# Computed density, band gap and volume per atom for crystals with the rock-salt structure

We used the unnamed code with LDA to calculate the density, band gap and volume per atom of 10 crystals with the rock-salt structure. The table shows the values. The mean atomic mass is not a calculated result. It follows from the formula. Volumes from LDA are usually slightly smaller than measured ones. The densities are therefore slightly too high.

```json
[
  {"crystal": "LiF", "density (g/cm³)": 2.89, "band gap (eV)": 9.7, "volume per atom (Å³)": 7.46, "mean atomic mass (u)": 13.0},
  {"crystal": "NaF", "density (g/cm³)": 3.06, "band gap (eV)": 6.5, "volume per atom (Å³)": 11.41, "mean atomic mass (u)": 21.0},
  {"crystal": "SnAs", "density (g/cm³)": 7.05, "band gap (eV)": 0.0, "volume per atom (Å³)": 22.81, "mean atomic mass (u)": 96.8},
  {"crystal": "LiCl", "density (g/cm³)": 2.30, "band gap (eV)": 6.5, "volume per atom (Å³)": 15.29, "mean atomic mass (u)": 21.2},
  {"crystal": "KCl", "density (g/cm³)": 2.21, "band gap (eV)": 5.1, "volume per atom (Å³)": 28.07, "mean atomic mass (u)": 37.3},
  {"crystal": "RbCl", "density (g/cm³)": 3.10, "band gap (eV)": 4.8, "volume per atom (Å³)": 32.42, "mean atomic mass (u)": 60.5},
  {"crystal": "TiN", "density (g/cm³)": 5.65, "band gap (eV)": 0.0, "volume per atom (Å³)": 9.09, "mean atomic mass (u)": 30.9},
  {"crystal": "TlCl", "density (g/cm³)": 6.69, "band gap (eV)": 1.7, "volume per atom (Å³)": 29.75, "mean atomic mass (u)": 119.9},
  {"crystal": "BeS", "density (g/cm³)": 2.88, "band gap (eV)": 1.0, "volume per atom (Å³)": 11.82, "mean atomic mass (u)": 20.5},
  {"crystal": "NaCl", "density (g/cm³)": 2.38, "band gap (eV)": 5.1, "volume per atom (Å³)": 20.40, "mean atomic mass (u)": 29.2}
]
```

- Crystals with a larger volume per atom mostly have a higher mean atomic mass as well.
- An exception is LiCl. Its volume per atom is larger than that of TiN (15.29 Å³ against 9.09 Å³), but its mean atomic mass is lower: 21.2 u against 30.9 u.
- The volume per atom is largest for RbCl and smallest for LiF.
- Averaged over the 5 crystals that contain chlorine, the volume per atom is 25.19 Å³. The other crystals average 12.52 Å³.